### Table of minimum direct gaps for crystals of two elements

We calculated the minimum direct gaps of 9 crystals of two elements with LDA. The calculations were run in GPAW, and the results are collected in the table below. All structures were first relaxed with r2SCAN+D3(BJ). Only then were the listed properties calculated, with a different method. Unlike the other columns, the mean atomic mass was not calculated but simply taken from the formula.

```
crystal	structure	mean atomic mass (u)	minimum direct gap (eV)
Bi2O3	Fd-3m	93.2	2.5
SbI3	P6_3	125.6	1.9
ZrI4	P2/c	119.8	1.8
AsS	P2_1/c	53.5	1.6
SI	Aea2	79.5	1.5
GaS	R3m	50.9	1.5
AuBr	P4_2/ncm	138.4	1.4
Sb2S3	Pnma	67.9	1.3
SeI	Aea2	102.9	1.2
```

The largest minimum direct gap in the table belongs to Bi2O3 (2.5 eV). The smallest minimum direct gap belongs to SeI (1.2 eV). The minimum direct gap does not follow the mean atomic mass in any clear way across the crystals listed.